**Computed minimum optical phonon frequency, density of states near the Fermi level, product of resistivity and mean free path and Fermi velocity of selected crystals that contain niobium**

This section collects minimum optical phonon frequency, density of states near the Fermi level, product of resistivity and mean free path and Fermi velocity for 13 crystals that contain niobium. All values are my own PBEsol results from the unnamed code.

```
crystal   structure  min. optical phonon at Γ (cm⁻¹)  DOS within 0.2 eV of the Fermi level (states/eV per atom)  resistivity × mean free path (×10⁻¹⁶ Ω m²)  mean Fermi velocity (×10⁵ m/s)
NbGaN2         P3m1                            100.3                                                        0.4                                      15.463                            3.80
NbAu2        I4/mmm                            134.2                                                        0.7                                      12.881                            3.43
NbAlCoCu       P4mm                            152.3                                                        0.6                                      11.371                            3.63
NbAlRhMo       P4mm                             67.2                                                        0.8                                      10.022                            2.84
Nb2CuIr        Pmm2                             75.0                                                        0.8                                       9.917                            3.38
NbAlCoRh       P4mm                            148.2                                                        0.7                                       8.736                            4.27
NbAlNiRu       P4mm                            145.0                                                        0.9                                       8.563                            3.44
NbPt      NiAs type                             82.2                                                        1.0                                       8.530                            3.45
NbW2          P-3m1                            156.4                                                        0.4                                       7.869                            8.05
TaNbC2       P4/mmm                            183.7                                                        0.3                                       7.159                            8.67
NbMo           Cmme                            107.8                                                        0.6                                       6.814                            6.54
NbMo2         P-3m1                            204.0                                                        0.5                                       6.810                            7.58
TaNbW2       P4/mmm                            142.7                                                        0.6                                       6.725                            7.07
```

- At the top end of Fermi velocity is TaNbC2 with 8.67 ×10⁵ m/s. At the bottom end is NbAlRhMo with 2.84 ×10⁵ m/s.
- I see a general tendency for the density of states near the Fermi level to decrease as the Fermi velocity increases.
- The tendency does not hold for TaNbW2 and NbGaN2. Although TaNbW2 has the higher Fermi velocity, 7.07 ×10⁵ m/s compared with 3.80 ×10⁵ m/s, its density of states near the Fermi level of 0.6 states/eV per atom is higher than the 0.4 states/eV per atom of NbGaN2.
- Although the Fermi velocity of NbAu2 (3.43 ×10⁵ m/s) is close to that of NbPt (3.45 ×10⁵ m/s), their values of density of states near the Fermi level, 0.7 states/eV per atom and 1.0 states/eV per atom, are well separated.
- The 4 crystals that contain aluminium have a mean Fermi velocity of 3.54 ×10⁵ m/s, against 5.77 ×10⁵ m/s for the others.